**Results for crystals that contain titanium: densities of states near the Fermi level**

The following table covers 6 crystals that contain titanium. It shows their calculated densities of states near the Fermi level, obtained with LAK in VASP 6.6.1. The atomic positions and cell shapes had already been relaxed with r2SCAN. The present calculations start from those structures. The mean atomic mass follows from the formula alone. No calculation of the crystal is needed for it.

| crystal | DOS within 0.2 eV of the Fermi level (states/eV per atom) | mean atomic mass (u) |
|---|---|---|
| Ti3Al4 (I4/mmm) | 0.672 | 36 |
| Ti2VSi3 (Amm2) | 0.516 | 38 |
| Ti3IrSi4 (Pm) | 0.467 | 56 |
| TiRuCN (P6_3mc) | 0.407 | 44 |
| ZrTi3NbN5 (I4mm) | 0.371 | 40 |
| HfTiCN (P4/mmm) | 0.288 | 63 |

Sorting the rows by density of states near the Fermi level reveals a pattern. Crystals whose density of states near the Fermi level is higher tend to have a mean atomic mass that is lower, though not in every case. Not every pair fits. Compare Ti3IrSi4 (density of states near the Fermi level 0.467 states/eV per atom, mean atomic mass 56 u) with ZrTi3NbN5 (density of states near the Fermi level 0.371 states/eV per atom, mean atomic mass 40 u). The density of states near the Fermi level is higher for Ti3IrSi4, and yet the mean atomic mass is higher. Averaged over the 3 crystals that contain nitrogen, the density of states near the Fermi level is 0.355 states/eV per atom. Averaged over all other crystals, it is 0.552 states/eV per atom.